Calculations with LAK in VASP give the volume per atom, density and density of states near the Fermi level of 15 crystals that contain hafnium, collected in the table. The column of mean atomic mass is derived from the formula alone.

```
crystal            volume per atom (Å³)  mean atomic mass (u)  density (g/cm³)  DOS within 0.2 eV of the Fermi level (states/eV per atom)
Hf2Ag (I4/mmm)                     21.5                154.95            11.97                                                       0.32
HfGa (WC type)                     20.1                124.11            10.24                                                       0.95
HfTaSiC (R3m)                      15.0                 99.88            11.09                                                       0.63
Hf5C2N3 (R-3m)                     12.1                 95.85            13.12                                                       0.21
HfTa2NbC4 (R3m)                    11.7                 85.17            12.12                                                       0.27
ZrHf3C4 (Cmmm)                     12.8                 84.34            10.91                                                       0.11
HfNiSi2 (P4/mmm)                   14.3                 73.34             8.49                                                       0.44
HfWO4 (P4/mmm)                     10.5                 71.05            11.28                                                       0.75
Zr2HfNbSi4 (Pmm2)                  18.0                 70.77             6.54                                                       0.43
HfNbCr2N2 (P4mm)                   11.9                 67.23             9.41                                                       0.36
HfTiN2 (P4/mmm)                    10.9                 63.59             9.71                                                       0.41
HfAlC2 (R-3m)                      11.3                 57.37             8.43                                                       0.51
Hf2Ti2VN5 (R-3m)                   10.4                 57.37             9.14                                                       0.46
HfTiB4 (P6/mmm)                     9.3                 44.93             7.98                                                       0.12
HfTi4N5 (I4/m)                     10.2                 44.00             7.13                                                       0.45
```

In most cases, the volume per atom is larger where the mean atomic mass is higher. Hf5C2N3 departs from this trend: its mean atomic mass of 95.85 u exceeds the 70.77 u of Zr2HfNbSi4, yet its volume per atom of 12.1 Å³ is smaller than the 18.0 Å³ of Zr2HfNbSi4.